The table below lists the work function, surface energy and density of states near the Fermi level of 7 films that contain titanium, calculated with r2SCAN in VASP.

```
crystal          crystal structure    film  work function (eV)  surface energy (J/m²)  DOS within 0.2 eV of the Fermi level (states/eV per atom)
HfTiSi2Ge2(110)               F222   8.6 Å                4.12                  1.932                                                      0.511
TiNbB2(010)                   Amm2   8.2 Å                3.93                  3.701                                                      0.657
TiTaNb2C4(110)                P4mm   6.6 Å                3.45                  1.558                                                      0.277
TiWO4(100)                  Pmn2_1   7.1 Å                3.56                  1.603                                                      0.394
TiAl3(111)              Cu3Au type   9.1 Å                4.42                  1.108                                                      0.368
ZrTiCN(110)                 P4/mmm   4.5 Å                2.69                  1.475                                                      0.355
Ti2N(101)                   rutile  10.2 Å                3.04                  2.727                                                      0.890
```

The surface energy and the density of states near the Fermi level broadly move together: crystals with a higher surface energy mostly show a higher density of states near the Fermi level. For TiTaNb2C4(110) and TiAl3(111) the pattern is reversed: TiTaNb2C4(110) has the higher surface energy (1.558 J/m² vs 1.108 J/m²) but the lower density of states near the Fermi level (0.277 states/eV per atom vs 0.368 states/eV per atom). The density of states near the Fermi level ranges from 0.277 states/eV per atom for TiTaNb2C4(110) to 0.890 states/eV per atom for Ti2N(101).